Work function and density of states near the Fermi level across films that contain aluminium

The table lists 14 films that contain aluminium with their work function and density of states near the Fermi level. All values come from PBEsol calculations run in VASP.

```
crystal            crystal structure                     film  work function (eV)  DOS within 0.2 eV of the Fermi level (states/eV per atom)
AlCo2Ni(100)                  I4/mmm                    5.3 Å                4.72                                                        1.4
Al3Fe2(001)                   I4/mmm                   14.2 Å                3.28                                                        0.8
Mg3Al4Tl2Cu3(001)                  –  11 Å, Tl at the surface                4.12                                                        0.5
Zr3AlSi2(110)                      –  10 Å, Al at the surface                4.13                                                        0.7
TiAl2(100)                      Cmmm                    5.9 Å                4.25                                                        0.7
Al2GaCo3(110)                 P4/mmm                    8.0 Å                4.95                                                        0.8
ScVAl2(110)                     Pmmm                    6.9 Å                3.92                                                        1.3
TiAl5AgW2(010)                  Fmm2                   13.5 Å                4.49                                                        0.7
AlNi(11-20)                     R-3m                    9.5 Å                4.38                                                        0.6
TaAlGa2(100)                   I-4m2                    7.6 Å                4.51                                                        0.5
Al2Ru(10-10)               CdI2 type                    4.9 Å                4.46                                                        0.6
Al3NiCu(11-20)                  P3m1                    6.1 Å                4.65                                                        0.4
Y2AlRe2Sb(010)                  Amm2                    6.3 Å                3.91                                                        0.7
Al2Fe5B3(001)                      –   7 Å, Al at the surface                4.03                                                        0.7
```

In the table, Al2GaCo3(110) has the largest work function. That value is 4.95 eV. At the other end sits Al3Fe2(001), with 3.28 eV. Put the density of states near the Fermi level next to the work function. No clear pattern shows up in this set. Look at the 3 crystals that contain nickel. On average their work function is 4.58 eV. For the rest it is 4.19 eV.